The table below lists the calculated Debye temperature and volume per atom of 15 crystals that contain oxygen, obtained with optB88-vdW in SIESTA 5.4.2.

| crystal | elastic Debye temperature (K) | volume per atom (Å³) |
|---|---|---|
| Cu2O (Pn-3m) | 115.44 | 13.270 |
| Pb2SeSO6 (Pm) | 249.85 | 15.784 |
| SrO (P6_3/mmc) | 291.22 | 20.506 |
| Rb2Sn2O5 (P4/mmm) | 314.11 | 17.121 |
| IrO2 (I4_1/amd) | 389.36 | 12.289 |
| ZnCdO2 (P4/mmm) | 418.58 | 11.840 |
| Ca3SnO (Pm-3m) | 419.67 | 22.329 |
| SrO (rock salt) | 452.55 | 17.344 |
| BaTaO3 (cubic perovskite) | 468.81 | 13.938 |
| IrO2 (Pa-3) | 521.38 | 9.901 |
| Si2CO6 (C2) | 674.40 | 10.150 |
| Mg3ZnO4 (R-3m) | 754.44 | 9.744 |
| Mg3ZnO4 (Cmmm) | 767.65 | 9.747 |
| Mg3ZnO4 (P4/mmm) | 780.24 | 9.749 |
| SiO2 (P4_2/mnm) | 1121.41 | 8.111 |

Broadly, crystals with a higher Debye temperature tend to have a smaller volume per atom. Ca3SnO does not fit this tendency: its Debye temperature is higher than that of Cu2O (419.67 K against 115.44 K), yet its volume per atom is larger (22.329 Å³ against 13.270 Å³). A close match in Debye temperature does not guarantee a similar volume per atom. For ZnCdO2 and Ca3SnO, the Debye temperature is 418.58 K and 419.67 K, while the volume per atom is 11.840 Å³ and 22.329 Å³. On average, the Debye temperature comes to 767.44 K for the 3 crystals that contain magnesium and to 453.06 K for the others. At one end of the range sits SiO2, with a Debye temperature of 1121.41 K. At the other end is Cu2O, with 115.44 K.